**Films that contain magnesium compared by mean nearest-neighbour distance and work function**

For 8 films that contain magnesium, the mean nearest-neighbour distance and work function were calculated with revPBE, using SIESTA, and the results are collected in the following table.

| crystal | crystal structure | film | mean nearest-neighbour distance (Å) | work function (eV) |
|---|---|---|---|---|
| Mg6CdHg(10-11) | – | 7 Å, Hg at the surface | 2.9806 | 3.00 |
| LaMgAlAu(110) | F-43m | 12.7 Å | 3.0104 | 3.01 |
| Mg6CdAg(10-11) | – | 7 Å, Ag at the surface | 2.9386 | 3.19 |
| Mg6CdAu(10-11) | – | 7 Å, Au at the surface | 2.8756 | 3.23 |
| Mg9CdHg2(111) | – | 8 Å, Hg at the surface | 3.0594 | 3.25 |
| Mg3Cd(111) | – | 8 Å, Cd at the surface | 3.0605 | 3.34 |
| Mg9CdAg2(111) | – | 8 Å, Ag at the surface | 3.0582 | 3.35 |
| Mg9CdBi2(111) | – | 8 Å, Bi at the surface | 3.0650 | 3.51 |

The work function and the mean nearest-neighbour distance rise together in most cases, though not in every pair of crystals. Mg6CdAu(10-11) departs from this trend. Its work function is larger than that of Mg6CdHg(10-11) (3.23 eV against 3.00 eV), yet its mean nearest-neighbour distance is smaller (2.8756 Å against 2.9806 Å). Of the crystals listed, Mg9CdBi2(111) has the largest work function, at 3.51 eV, and Mg6CdHg(10-11) the smallest work function, at 3.00 eV.